## Calculated density of states near the Fermi level and work function for a set of films that contain germanium

The table lists the density of states near the Fermi level and work function of 11 films that contain germanium, calculated at the vdW-DF-C09 level with SIESTA. The geometries used here were obtained from an earlier relaxation with PBEsol.

| crystal | crystal structure | film | DOS within 0.2 eV of the Fermi level (states/eV per atom) | work function (eV) |
|---|---|---|---|---|
| CoPtSiGe(110) | P4mm | 9.3 Å | 0.669 | 4.971 |
| NiPtGe(100) | Pmmn | 5.6 Å | 0.578 | 4.882 |
| Pt2SiGe(100) | Pmma | 4.9 Å | 0.173 | 4.860 |
| PdPtSiGe(110) | Pmc2_1 | 9.3 Å | 0.354 | 4.803 |
| Al5Ni7Ge2(110) | – | 14 Å, Ge at the surface | 0.431 | 4.675 |
| Cu2GeTe3(010) | – | 13 Å, Te at the surface | 0.164 | 4.579 |
| FeGe(10-10) | P6/mmm | 5.7 Å | 0.682 | 4.382 |
| Pt4SiGe2Sn(001) | – | 11 Å, Sn at the surface | 0.254 | 4.277 |
| MoSiGe(110) | I4mm | 9.2 Å | 0.538 | 4.233 |
| SrNi2Ge2(100) | I4/mmm | 8.3 Å | 0.565 | 3.683 |
| Ti2SiGe(010) | Cmmm | 8.6 Å | 0.730 | 3.522 |

The highest density of states near the Fermi level in the table, 0.730 states/eV per atom, belongs to Ti2SiGe(010), and the lowest, 0.164 states/eV per atom, to Cu2GeTe3(010). A comparison of the density of states near the Fermi level with the work function yields no discernible pattern across this set.